**Distance to the site's neighbours and change in volume per atom of point defects in crystals that contain tin: calculated values**

Calculations with GFN1-xTB in tblite gave the distance to the site's neighbours and change in volume per atom for 9 point defects in crystals that contain tin, which are tabulated below.

```
crystal,crystal structure,defect,mean distance to neighbours (Å),change in volume (%)
SiGe4Sn,P2_1,"Bi-doped, cell of 36 atoms",2.727,1.4
Si2Sn,F222,"25% Bi, +1.6% biaxial strain in the (110) plane",2.686,1.2
SiGe2Sn,R3m,"Sb-doped, cell of 32 atoms",2.678,1.2
SiSn,P3m1,16.7% Mg,2.666,0.1
GeSn,zinc blende,12.5% P,2.609,-0.4
Ge3Sn,Pmn2_1,4.17% P,2.559,-0.3
Si2Ge5Sn3,R3m,20% As,2.524,-0.1
Si7Sn,P-43m,"P-doped, cell of 32 atoms",2.393,-0.9
Si4SnC5,R3m,5% N,1.952,-0.4
```

Among these crystals, the change in volume per atom was largest for Bi-doped SiGe4Sn, with 1.4 %, and smallest for P-doped Si7Sn, with −0.9 %. The data showed a general tendency for the distance to the site's neighbours to be larger where the change in volume per atom was larger. Against this tendency, the change in volume per atom of Si2Ge5Sn3 with 20% As (−0.1 %) exceeded that of GeSn with 12.5% P (−0.4 %), while the distance to the site's neighbours of Si2Ge5Sn3 with 20% As, at 2.524 Å, was smaller than that of GeSn with 12.5% P, at 2.609 Å.